Table: density, mean nearest-neighbour distance and density of states near the Fermi level for crystals of space group R32

This page gives calculated density, mean nearest-neighbour distance and density of states near the Fermi level for 13 crystals of space group R32. The calculations were done in GPAW at the PBE level. Keep in mind that the mean atomic mass is worked out from the formula alone.

| crystal | density (g/cm³) | mean atomic mass (u) | mean nearest-neighbour distance (Å) | DOS within 0.2 eV of the Fermi level (states/eV per atom) |
|---|---|---|---|---|
| Mg2Zn | 3.19 | 38.0 | 2.9835 | 0.3 |
| Au5Sn | 16.03 | 183.9 | 2.9612 | 0.3 |
| Au5Sb | 15.81 | 184.4 | 2.9292 | 0.3 |
| Au5Bi | 16.38 | 199.0 | 2.9263 | 0.3 |
| CuAu5 | 16.70 | 174.7 | 2.8810 | 0.3 |
| Ba3Al3SiGe2 | 4.31 | 74.0 | 2.8726 | 0.6 |
| Hf3Ga2W3 | 14.26 | 153.3 | 2.6758 | 1.1 |
| IrRu5 | 13.96 | 116.3 | 2.6626 | 0.9 |
| Ni3S2 | 5.92 | 48.0 | 2.2525 | 0.4 |
| VW2N3 | 13.02 | 76.8 | 2.1455 | 0.6 |
| VMo2N3 | 8.15 | 47.5 | 2.1334 | 0.5 |
| VCr2N3 | 6.59 | 32.8 | 2.0311 | 0.7 |
| FeNiO3 | 5.77 | 32.5 | 1.9233 | 0.7 |

On the whole, the mean nearest-neighbour distance and the density of states near the Fermi level move in opposite directions: a larger mean nearest-neighbour distance tends to come with a lower density of states near the Fermi level. The trend breaks for Hf3Ga2W3 and VMo2N3. Hf3Ga2W3 has a mean nearest-neighbour distance of 2.6758 Å and VMo2N3 one of 2.1334 Å, yet the density of states near the Fermi level is 1.1 states/eV per atom for Hf3Ga2W3 and 0.5 states/eV per atom for VMo2N3, so higher for Hf3Ga2W3.